Computed mean nearest-neighbour distance and elastic constant C11 in crystals that contain silver

This table holds the mean nearest-neighbour distance and elastic constant C11 of 8 crystals that contain silver. All values were computed in UPET 0.3.1 at the PET-OMat-S level.

| crystal | structure | mean nearest-neighbour distance (Å) | C11 (GPa) |
|---|---|---|---|
| Ag4Pt | Im-3m | 2.6487 | 64.26 |
| AlCu5AgSn | R3m | 2.5138 | 182.24 |
| MgZn2Ag | Heusler | 2.7870 | 61.28 |
| ZnAg | CsCl type | 2.7577 | 89.83 |
| Al2NiAg | R3m | 2.5953 | 146.93 |
| NiAgAu4Sn6 | P3m1 | 2.7689 | 87.63 |
| Ni2AgSi | Heusler | 2.5385 | 167.10 |
| Ag3Au2Bi | R32 | 2.9618 | 97.06 |

No crystal here has a mean nearest-neighbour distance above that of Ag3Au2Bi, which is 2.9618 Å, and none has one below that of AlCu5AgSn, which is 2.5138 Å. Sorting by elastic constant C11 roughly sorts by mean nearest-neighbour distance as well, but in the opposite direction. This does not hold for Ag3Au2Bi against Ag4Pt. With 97.06 GPa its elastic constant C11 is higher than the 64.26 GPa of Ag4Pt, but its mean nearest-neighbour distance is larger: 2.9618 Å compared with 2.6487 Å.